The table holds 8 crystals that contain oxygen with their band gap, density, formation energy and volume per atom, all calculated with RPBE using SIESTA.

\begin{tabular}{lrrrrr}
\hline
crystal & structure & band gap (eV) & density (g/cm³) & formation energy (eV/atom) & volume per atom (Å³) \\
\hline
VAlCu4O8 & P2/m & 0.0 & 5.2 & -1.1902 & 10.590 \\
CuO & P4\_2/mmc & 0.0 & 5.6 & -0.4591 & 11.720 \\
HfWO5 & Pmn2\_1 & 1.0 & 7.1 & -2.5245 & 14.851 \\
AlInO3 & R32 & 2.1 & 5.6 & -2.0987 & 11.262 \\
LaGa2BiO6 & R32 & 2.3 & 7.7 & -1.9156 & 12.577 \\
MgO & Pm-3n & 2.9 & 2.1 & -2.5354 & 15.675 \\
TiO2 & P6\_222 & 3.3 & 2.2 & -2.9957 & 20.325 \\
AlGaO3 & R32 & 3.5 & 5.0 & -2.2230 & 9.654 \\
\hline
\end{tabular}

CuO has the highest formation energy in the table (-0.4591 eV/atom), and TiO2 has the lowest formation energy (-2.9957 eV/atom). I see a tendency for the band gap to be smaller where the formation energy is higher. Compare LaGa2BiO6 and HfWO5. The formation energy of LaGa2BiO6 is higher (-1.9156 eV/atom against -2.5245 eV/atom), and still its band gap is larger (2.3 eV against 1.0 eV). Similar formation energy, different band gap: HfWO5 has -2.5245 eV/atom and 1.0 eV, MgO has -2.5354 eV/atom and 2.9 eV.